This table covers 12 crystals that contain phosphorus. Its columns give the formation energy, mean nearest-neighbour distance and density, computed with PET-OMAD-S using UPET. Keep in mind that the mean atomic mass is not computed. It is fixed by the formula.

```
crystal,structure,formation energy (eV/atom),mean nearest-neighbour distance (Å),mean atomic mass (u),density (g/cm³)
TaNbP2,Cm,-1.067,2.51,83.95,8.99
Nb8As5P3,P1,-0.865,2.55,75.67,7.57
Cu6AsP3,R-3m,0.117,2.30,54.91,5.93
Ga3In2As3P2,Imm2,-0.265,2.46,72.55,5.07
Al4Ga4Sb6PN,I-42m,-0.057,2.44,72.65,4.87
Ga4InAs2P3,Cm,-0.320,2.39,63.65,4.78
AlGaSbP,Cm,-0.248,2.43,62.36,4.28
SiGeSn4P8,Pm,0.197,2.39,58.81,3.94
Al2Ga3P4N,R3m,-0.400,2.22,40.10,3.63
Li2CuP,P6_3/mmc,-0.579,2.42,27.10,3.43
Al5GaAsP5,Pmm2,-0.515,2.37,36.20,2.89
Al2BP3,C222,-0.356,2.14,26.28,2.54
```

Nb8As5P3 has the largest mean nearest-neighbour distance here, 2.55 Å. Al2BP3 has the smallest, 2.14 Å. Now compare the mean atomic mass with the mean nearest-neighbour distance. Crystals whose mean atomic mass is higher mostly have a larger mean nearest-neighbour distance too. This is a tendency, not a strict rule. Not every pair follows this. For Cu6AsP3, the mean atomic mass is 54.91 u, above the 27.10 u of Li2CuP. But the mean nearest-neighbour distance of Cu6AsP3 is 2.30 Å, which is smaller than the 2.42 Å of Li2CuP.